# Maximum gap near the Fermi level and substitution energy in tantalum-doped crystals

The table below lists the maximum gap near the Fermi level and substitution energy of 9 tantalum-doped crystals, all of which I calculated with r2SCAN in VASP.

```
crystal,crystal structure,defect,max. gap near the Fermi level (eV),substitution energy (eV)
HfSnO4,P-4m2,"Ta-doped, cell of 24 atoms",1.9,-3.5
Ca2Sn3O8,C2/m,"Ta-doped, cell of 26 atoms",3.0,-2.5
V2O5,Pmmn,"Ta-doped, cell of 28 atoms",1.9,-1.6
WSnO5,Pm,"Ta-doped, cell of 28 atoms",2.0,-1.2
KNbO3,R3m,"Ta-doped, cell of 35 atoms",2.7,-0.6
Sr2TiO4,I4/mmm,"Ta-doped, cell of 63 atoms",2.6,1.0
ZrO2,P4_2/nmc,"Ta-doped, cell of 24 atoms",4.0,3.5
ThGeO4,I4_1/amd,"Ta-doped, cell of 36 atoms",3.4,6.4
CaF2,fluorite,"Ta-doped, cell of 24 atoms",6.7,8.7
```

Where one crystal has a higher substitution energy than another, its maximum gap near the Fermi level is usually larger too. The tendency does not hold for Ta-doped WSnO5 and Ta-doped Ca2Sn3O8: with −1.2 eV the substitution energy of Ta-doped WSnO5 is higher than the −2.5 eV of Ta-doped Ca2Sn3O8, while the maximum gap near the Fermi level of Ta-doped WSnO5, 2.0 eV, is smaller than that of Ta-doped Ca2Sn3O8, 3.0 eV.